**Computed transverse speed of sound, Young's modulus, Poisson's ratio and longitudinal speed of sound across crystals of space group P-4m2 that contain tellurium**

The table below lists the transverse speed of sound, Young's modulus, Poisson's ratio and longitudinal speed of sound of 6 crystals of space group P-4m2 that contain tellurium, calculated with SevenNet-l3i5 in SevenNet 0.13.0.

| crystal | transverse speed of sound (km/s) | Young's modulus (GPa) | Poisson's ratio | longitudinal speed of sound (km/s) |
|---|---|---|---|---|
| Zn2TeSe | 1.98 | 54.64 | 0.3238 | 3.873 |
| In3AgP2Te2 | 1.89 | 48.81 | 0.3113 | 3.603 |
| Th2AsPTe2 | 1.66 | 63.12 | 0.3536 | 3.490 |
| LiIn3P2Te2 | 1.99 | 45.97 | 0.2597 | 3.486 |
| In3AuP2Te2 | 1.59 | 40.30 | 0.3540 | 3.348 |
| Cd2TeSe | 1.51 | 33.42 | 0.3497 | 3.144 |

Where longitudinal speed of sound is higher, Young's modulus is usually higher too. Against the tendency, Zn2TeSe shows a higher longitudinal speed of sound than Th2AsPTe2 (3.873 km/s vs. 3.490 km/s), while its Young's modulus is lower (54.64 GPa vs. 63.12 GPa). Young's modulus ranges from 33.42 GPa for Cd2TeSe up to 63.12 GPa for Th2AsPTe2. With a longitudinal speed of sound of 3.490 km/s for Th2AsPTe2 and 3.486 km/s for LiIn3P2Te2, the two are close in longitudinal speed of sound. Their Young's moduli, 63.12 GPa and 45.97 GPa, are not.